The table lists the distance to the site's neighbours, density of states near the Fermi level and change in volume per atom of 15 point defects in crystals that contain zirconium, calculated with PBEsol in Quantum ESPRESSO.

```
crystal     crystal structure                                                              defect  mean distance to neighbours (Å)  DOS within 0.4 eV of the Fermi level (states/eV per atom)  change in volume (%)
ZrV2              cubic Laves                                                              25% Ti                           2.9855                                                       1.68                 −2.27
ZrHf                  WC type  Ta-doped, +2% biaxial strain in the (0001) plane, cell of 36 atoms                           3.1305                                                       1.00                 −0.40
Zr3O                   P6_322                                           W-doped, cell of 24 atoms                           2.1684                                                       0.66                 −1.81
ZrAlNi                  P-62m                                          Hf-doped, cell of 27 atoms                           2.8367                                                       0.56                 −0.22
ZrTiSi2                Pmc2_1                                                              25% Nb                           2.6789                                                       0.39                 −1.96
ZrAlMoN3                 I4mm                                                             6.67% S                           2.4078                                                       0.38                  3.32
Zr2HfN3                 P-3m1                                                             16.7% O                           2.3144                                                       0.34                 −0.07
Zr3Hf2TiN6               P3m1                                                             5.56% O                           2.3243                                                       0.34                  0.06
Zr5HfN6                  Pmmm                                           O-doped, cell of 24 atoms                           2.3440                                                       0.32                  0.08
ZrNbN2                   Pmma                                                               25% O                           2.2710                                                       0.31                  0.40
ZrHfN2                 P4/mmm                                          As-doped, cell of 32 atoms                           2.4729                                                       0.31                  4.32
Zr3Ta4C7                 C2/m                                                             14.3% P                           2.4697                                                       0.30                  6.18
Zr5HfCN5                 P3m1                                           S-doped, cell of 36 atoms                           2.4913                                                       0.30                  2.55
ZrNb5CN5                 P3m1                                                               20% O                           2.2990                                                       0.28                  0.51
Zr2CN                  P4/mmm                                          Hf-doped, cell of 32 atoms                           2.2819                                                       0.24                 −0.22
```

The highest density of states near the Fermi level belongs to ZrV2 with 25% Ti (1.68 states/eV per atom), the lowest to Hf-doped Zr2CN (0.24 states/eV per atom). In general, the change in volume per atom falls as the density of states near the Fermi level rises, although not in every case.

The tendency does not hold between ZrAlMoN3 with 6.67% S and Hf-doped Zr2CN: the density of states near the Fermi level is 0.38 states/eV per atom for ZrAlMoN3 with 6.67% S and 0.24 states/eV per atom for Hf-doped Zr2CN, but the change in volume per atom is 3.32 % for ZrAlMoN3 with 6.67% S and −0.22 % for Hf-doped Zr2CN, so ZrAlMoN3 with 6.67% S has the larger change in volume per atom. For the 9 crystals that contain nitrogen, the mean density of states near the Fermi level comes to 0.31 states/eV per atom. The remaining crystals average 0.77 states/eV per atom.